# Calculated electron affinity and minimum direct gap for films that contain zinc

This entry collects the electron affinity and minimum direct gap of 12 films that contain zinc. All values come from HISS calculations run in the unnamed plane-wave code. The geometries are taken from an earlier relaxation carried out with HSE06.

| crystal | crystal structure | film | electron affinity (eV) | minimum direct gap (eV) |
|---|---|---|---|---|
| TiZnO3(10-11) | R-3 | 16.7 Å | 3.0 | 5.460 |
| Zn3Hg2Se5(100) | Imm2 | 6.2 Å | 3.9 | 2.504 |
| ZnSe(11-20) | R3m | 4.0 Å | 2.9 | 3.944 |
| ZnInAsSe(11-20) | R3m | 16.7 Å | 4.0 | 1.846 |
| Zn2GaNO2(100) | Cmc2_1 | 14.4 Å | 3.2 | 3.591 |
| MgZn2P2(11-20) | P-3m1 | 9.8 Å | 3.6 | 1.688 |
| ZnAlPS(11-20) | R3m | 5.7 Å | 4.2 | 2.229 |
| Zn2Cd2SeS3(11-20) | R3m | 4.0 Å | 3.3 | 3.681 |
| ZrZnN2(11-20) | P3m1 | 9.8 Å | 1.4 | 3.741 |
| ZnP2(100) | Pna2_1 | 18.4 Å | 3.2 | 2.677 |
| ZnTe(11-20) | P6_422 | 5.0 Å | 3.5 | 2.216 |
| Y2ZnNiO6(11-20) | R-3 | 8.1 Å | 5.4 | 2.604 |

Of the crystals in the table, Y2ZnNiO6(11-20) has the largest electron affinity, at 5.4 eV, and ZrZnN2(11-20) has the smallest, at 1.4 eV. The electron affinity and the minimum direct gap largely move against each other, and a smaller minimum direct gap is found mostly among the crystals whose electron affinity is larger. Among the crystals that break the pattern are Y2ZnNiO6(11-20) and MgZn2P2(11-20), where a larger electron affinity for Y2ZnNiO6(11-20) (5.4 eV against 3.6 eV) goes with a larger minimum direct gap (2.604 eV against 1.688 eV).